**Calculated ionisation energy, electron affinity and surface energy of films with (11-20) faces**

Each row of the table below is one of 13 films with (11-20) faces. The columns give the ionisation energy, electron affinity and surface energy, which we calculated with LDA in CP2K 2026.2.

```
crystal	crystal structure	film	ionisation energy (eV)	electron affinity (eV)	surface energy (J/m²)
AgBr(11-20)	wurtzite	4.4 Å	6.08	4.05	0.22
CsICl2(11-20)	R-3m	12.0 Å	5.93	4.00	0.16
Zn2TeSe(11-20)	P3m1	4.1 Å	5.84	2.96	0.34
CdHgSeS(11-20)	R3m	6.3 Å	5.61	4.51	0.42
InAgSe2(11-20)	P3m1	6.4 Å	5.45	4.76	0.33
MgSnN2(11-20)	R3m	5.1 Å	5.19	5.14	1.70
HgZnTe2(11-20)	R3m	8.9 Å	5.18	3.94	0.29
GaInP2(11-20)	R3m	4.0 Å	5.06	4.50	0.77
Pb2SeS(11-20)	R3m	4.2 Å	4.96	3.54	0.35
Al3InBAs5(11-20)	R3m	5.9 Å	4.72	4.69	0.66
NaYAsBr(11-20)	R3m	16.5 Å	4.37	2.85	0.85
Al2CS(11-20)	R3m	6.8 Å	4.10	4.01	1.30
KScO2(11-20)	R-3m	4.8 Å	3.93	1.67	1.49
```

The highest ionisation energy in the table belonged to AgBr(11-20), with 6.08 eV, and the lowest to KScO2(11-20), with 3.93 eV. Next we compared the surface energy with the ionisation energy. Crystals with a higher surface energy mostly had a lower ionisation energy, though not in every case.

The trend did not hold for every pair. MgSnN2(11-20) had the higher surface energy (1.70 J/m² against 0.66 J/m²), yet its ionisation energy (5.19 eV) was higher than that of Al3InBAs5(11-20) (4.72 eV). CdHgSeS(11-20) was also an exception: its surface energy was higher than that of HgZnTe2(11-20) (0.42 J/m² against 0.29 J/m²), yet its ionisation energy was higher (5.61 eV against 5.18 eV).